Listed below are the substitution energy, distance to the site's neighbours and change in volume per atom of 12 silicon-doped crystals. All values were calculated with PET-OMat-S using UPET.

| crystal | crystal structure | defect | substitution energy (eV) | mean distance to neighbours (Å) | change in volume (%) |
|---|---|---|---|---|---|
| Ti3Al | P6_3/mmc | Si-doped, cell of 24 atoms | −0.759 | 2.811 | −1.17 |
| MnAl12 | Im-3 | Si-doped, cell of 26 atoms | 0.325 | 2.763 | −0.86 |
| GaSb | zinc blende | Si-doped, cell of 32 atoms | 0.981 | 2.653 | 0.09 |
| ZnSe | wurtzite | Si-doped, cell of 36 atoms | 2.561 | 2.641 | 1.48 |
| AuSb2 | Pa-3 | Si-doped, cell of 24 atoms | 0.390 | 2.586 | −1.97 |
| Sc2C | CdI2 type | Si-doped, cell of 27 atoms | 1.612 | 2.550 | 4.06 |
| Ga2SbP | P3m1 | Si-doped, cell of 36 atoms | 1.180 | 2.450 | −0.03 |
| Ge | P6_3/mmc | Si-doped, −2% biaxial strain in the (0001) plane, cell of 36 atoms | 0.039 | 2.420 | −0.22 |
| Ga3InP4 | R3m | Si-doped, +3% biaxial strain in the (0001) plane, cell of 32 atoms | 0.887 | 2.350 | −0.34 |
| AlB2P3 | Cmc2_1 | Si-doped, cell of 72 atoms | 0.807 | 2.303 | −0.42 |
| Al3GaIn2N6 | P3m1 | Si-doped, cell of 36 atoms | 1.105 | 1.827 | −0.73 |
| Li3BN2 | P4_2/mnm | Si-doped, cell of 24 atoms | 2.797 | 1.635 | 5.43 |

Where the change in volume per atom is larger, the substitution energy is usually higher too. An exception is Si-doped Ge: its change in volume per atom is larger than that of Si-doped Al3GaIn2N6 (−0.22 % against −0.73 %), yet its substitution energy is lower (0.039 eV against 1.105 eV). Si-doped Li3BN2 has the largest change in volume per atom of the table, 5.43 %, and Si-doped AuSb2 the smallest, −1.97 %.

All defects are taken as neutral. Their energies are given for atoms exchanged with the pure elements.